### Computed ionisation energy, minimum direct gap and electron affinity for films with (11-20) faces

This table covers 7 films with (11-20) faces. The ionisation energy, minimum direct gap and electron affinity shown for each were computed with PBE+D4, and the runs were done in CP2K. The structures used here come from an earlier relaxation with LDA.

```
crystal          crystal structure                    film  ionisation energy (eV)  minimum direct gap (eV)  electron affinity (eV)
Na2BrCl(11-20)                R-3m                  11.9 Å                    6.05                    4.057                     2.0
Al2AsP(11-20)                 P3m1                   7.8 Å                    5.72                    1.820                     3.9
Ga2SbP(11-20)                    –   8 Å, P at the surface                    5.23                    1.381                     3.9
Ga2SbAs(11-20)                   –  8 Å, As at the surface                    4.88                    1.371                     3.6
GaSb(11-20)                      –  8 Å, Sb at the surface                    4.68                    1.325                     3.7
InN(11-20)                wurtzite                   5.3 Å                    5.17                    0.414                     4.8
AlGaBiAs(11-20)                R3m                  12.6 Å                    4.36                    0.371                     4.0
```

In this table, Na2BrCl(11-20) has the largest minimum direct gap, at 4.057 eV, and AlGaBiAs(11-20) the smallest, at 0.371 eV. Crystals with a larger minimum direct gap mostly have a higher ionisation energy as well, though the trend is not strict. The trend does not hold for Ga2SbAs(11-20) and InN(11-20). With 1.371 eV against 0.414 eV, Ga2SbAs(11-20) has the larger minimum direct gap, and still its ionisation energy, at 4.88 eV, is lower than that of InN(11-20), at 5.17 eV.